## Calculated mean nearest-neighbour distance, density and density of states near the Fermi level of crystals of three elements

We begin with a table of 8 crystals of three elements and their mean nearest-neighbour distance, density and density of states near the Fermi level. The values come from calculations with PBE+D3(BJ), carried out in VASP.

```
crystal           mean nearest-neighbour distance (Å)  density (g/cm³)  DOS within 0.2 eV of the Fermi level (states/eV per atom)
Si2Bi2O (I4/mmm)                                2.120             5.47                                                      0.359
BeCuCl4 (P-4m2)                                 2.141             2.87                                                      0.596
GeSO (P4/nmm)                                   2.265             4.94                                                      0.537
CaPbH4 (P-6m2)                                  2.312             6.10                                                      0.054
VAsSe4 (P-6m2)                                  2.572             5.86                                                      0.345
Pt3Te2Se4 (P3m1)                                2.582            10.11                                                      0.336
VGaTe4 (P-6m2)                                  2.757             7.01                                                      0.778
BiSbTe4 (P-6m2)                                 3.114             7.50                                                      0.700
```

Crystals with a larger mean nearest-neighbour distance tend to have a higher density as well. We should not read too much into this tendency. For BeCuCl4 the mean nearest-neighbour distance is 2.141 Å and for Si2Bi2O it is 2.120 Å, so BeCuCl4 has the larger mean nearest-neighbour distance. Its density, however, is lower, at 2.87 g/cm³ against 5.47 g/cm³.

The density ranges from 2.87 g/cm³ for BeCuCl4 to 10.11 g/cm³ for Pt3Te2Se4. Among the crystals, 3 contain tellurium. Their mean density is 8.21 g/cm³, against 5.05 g/cm³ for the other crystals. The mean nearest-neighbour distance is almost the same for VAsSe4 and Pt3Te2Se4, at 2.572 Å and 2.582 Å. Their densities, 5.86 g/cm³ and 10.11 g/cm³, differ clearly.